The following values of mean nearest-neighbour distance and formation energy were computed for 10 crystals that contain selenium. All calculations were performed with rev-vdW-DF2 in CP2K 2026.2.

| crystal | structure | mean nearest-neighbour distance (Å) | formation energy (eV/atom) |
|---|---|---|---|
| Mo4Te5SeS2 | P3m1 | 2.63 | -0.409 |
| Cd2Pb2SeS3 | P3m1 | 2.69 | -0.567 |
| Li2NbSe2 | Fmm2 | 2.56 | -0.630 |
| SeS3 | Im-3m | 2.66 | 0.235 |
| Ga2SeS | P-6m2 | 2.42 | -0.673 |
| Cd2SeS | Amm2 | 2.70 | -0.467 |
| TaWSe2S2 | P3m1 | 2.51 | -0.883 |
| Nb3Se2S4 | P1 | 2.52 | -1.104 |
| HfSnSe2S2 | P2/m | 2.62 | -0.909 |
| Tl4Se3S | Fmm2 | 2.87 | -0.288 |

- The formation energy and the mean nearest-neighbour distance are seen to rise together in most cases, so that crystals with a higher formation energy tend to show a larger mean nearest-neighbour distance.
- The trend does not hold for Mo4Te5SeS2 and Cd2Pb2SeS3: although Mo4Te5SeS2 has the higher formation energy of the two (-0.409 eV/atom against -0.567 eV/atom), its mean nearest-neighbour distance of 2.63 Å is smaller than the 2.69 Å of Cd2Pb2SeS3.
- The mean nearest-neighbour distance ranges from 2.42 Å for Ga2SeS to 2.87 Å for Tl4Se3S.